Crystals of space group P-6: calculated formation energies

Listed below are the formation energies of 8 crystals of space group P-6, as calculated using PBE and the CP2K code. The mean atomic mass listed in the table follows from the composition and requires no calculation.

| crystal | formation energy (eV/atom) | mean atomic mass (u) |
|---|---|---|
| TaNbVN3 | -1.177 | 61 |
| TaVN2 | -1.143 | 65 |
| Si3Ge3N8 | -0.533 | 30 |
| V3In3N8 | -0.243 | 44 |
| TaNbC2 | -0.140 | 74 |
| Sr2Hg2TeC | -0.048 | 119 |
| VRu4Ge | 0.042 | 88 |
| Ru4GeSn | 0.320 | 99 |

In general, a higher formation energy is accompanied by a higher mean atomic mass. Not all crystals follow this pattern. The formation energy is higher for Si3Ge3N8 (-0.533 eV/atom) than for TaNbVN3 (-1.177 eV/atom), whereas the mean atomic mass of Si3Ge3N8 (30 u) is lower than that of TaNbVN3 (61 u). Another departure concerns V3In3N8, whose formation energy of -0.243 eV/atom exceeds the -1.143 eV/atom of TaVN2, while its mean atomic mass of 44 u is lower than the 65 u obtained for TaVN2.